### Maximum shift of a host atom and outward shift of the neighbours across cadmium vacancies

This table gathers the maximum shift of a host atom and outward shift of the neighbours of 15 cadmium vacancies, all computed at the PBEsol level with VASP 6.6.1.

<table>
<tr><th>crystal</th><th>crystal structure</th><th>defect</th><th>max. shift of a host atom (Å)</th><th>mean outward shift of neighbours (Å)</th></tr>
<tr><td>NaCdP</td><td>P6_3mc</td><td>Cd vacancy, cell of 23 atoms</td><td>0.211</td><td>0.012</td></tr>
<tr><td>MgCdTe2</td><td>P3m1</td><td>Cd vacancy, cell of 35 atoms</td><td>0.307</td><td>-0.261</td></tr>
<tr><td>MgZn2CdO4</td><td>R3m</td><td>Cd vacancy, cell of 31 atoms</td><td>0.180</td><td>0.047</td></tr>
<tr><td>SrCd2As2</td><td>P-3m1</td><td>Cd vacancy, +1.2% biaxial strain in the (0001) plane, cell of 29 atoms</td><td>0.154</td><td>0.019</td></tr>
<tr><td>Zn3CdS4</td><td>P3m1</td><td>Cd vacancy, cell of 31 atoms</td><td>0.250</td><td>-0.210</td></tr>
<tr><td>CdO</td><td>wurtzite</td><td>Cd vacancy, cell of 35 atoms</td><td>0.863</td><td>0.324</td></tr>
<tr><td>MgZn4Cd3O8</td><td>P3m1</td><td>Cd vacancy, cell of 31 atoms</td><td>0.174</td><td>0.061</td></tr>
<tr><td>CdAg3</td><td>P6_3/mmc</td><td>Cd vacancy, cell of 23 atoms</td><td>0.052</td><td>-0.041</td></tr>
<tr><td>Cd2AsI</td><td>R3m</td><td>Cd vacancy (4-fold site), cell of 27 atoms</td><td>0.200</td><td>0.200</td></tr>
<tr><td>Al2CdSe4</td><td>spinel</td><td>Cd vacancy, cell of 27 atoms</td><td>0.086</td><td>-0.080</td></tr>
<tr><td>Cd2SeS</td><td>P-4m2</td><td>Cd vacancy (next to 4 Se), cell of 23 atoms</td><td>0.270</td><td>-0.257</td></tr>
<tr><td>Zn2CdO3</td><td>P6_3mc</td><td>Cd vacancy, cell of 35 atoms</td><td>0.223</td><td>0.026</td></tr>
<tr><td>Cd2SnO4</td><td>Imma</td><td>Cd vacancy (6-fold site), cell of 27 atoms</td><td>0.146</td><td>0.101</td></tr>
<tr><td>CaCd3</td><td>Cu3Au type</td><td>Cd vacancy, cell of 31 atoms</td><td>0.205</td><td>0.037</td></tr>
<tr><td>ScCd3</td><td>P6_3/mmc</td><td>Cd vacancy, cell of 23 atoms</td><td>0.062</td><td>-0.036</td></tr>
</table>

The maximum shift of a host atom ranges from 0.052 Å for the Cd vacancy in CdAg3 to 0.863 Å for the Cd vacancy in CdO. The outward shift of the neighbours does not appear to follow the maximum shift of a host atom in any recognisable way here.